## Calculated mean nearest-neighbour distance, formation energy and density of crystals of space group P3m1

For 9 crystals of space group P3m1 I calculated the mean nearest-neighbour distance, formation energy and density with LDA, running the calculations in CP2K 2026.2. The table lists the results. Unlike the other columns, the mean atomic mass needs no calculation beyond the formula.

| crystal | mean nearest-neighbour distance (Å) | formation energy (eV/atom) | density (g/cm³) | mean atomic mass (u) |
|---|---|---|---|---|
| CaSn2BiAs | 2.9338 | -0.220 | 6.39 | 112 |
| Cd3HgTe2S2 | 2.5894 | -0.398 | 6.16 | 107 |
| GaIn3Se2S2 | 2.5247 | -0.556 | 5.16 | 80 |
| Ga2In4As3P3 | 2.4649 | -0.235 | 5.18 | 76 |
| ZnPbAsP | 2.4541 | 0.002 | 6.62 | 95 |
| Ge15Sn | 2.4285 | 0.027 | 5.57 | 76 |
| MgZn3SeS3 | 2.3331 | -0.981 | 4.03 | 49 |
| ScAl2InN4 | 1.9488 | -1.351 | 4.54 | 34 |
| TiSi2C3 | 1.8930 | -0.123 | 3.57 | 23 |

In this table CaSn2BiAs reaches the largest mean nearest-neighbour distance, 2.9338 Å, while TiSi2C3 has the smallest mean nearest-neighbour distance, 1.8930 Å. Crystals with a higher mean atomic mass mostly have a larger mean nearest-neighbour distance as well. Compare ZnPbAsP with GaIn3Se2S2. With 95 u against 80 u, ZnPbAsP has a higher mean atomic mass, yet its mean nearest-neighbour distance of 2.4541 Å is smaller than the 2.5247 Å of GaIn3Se2S2.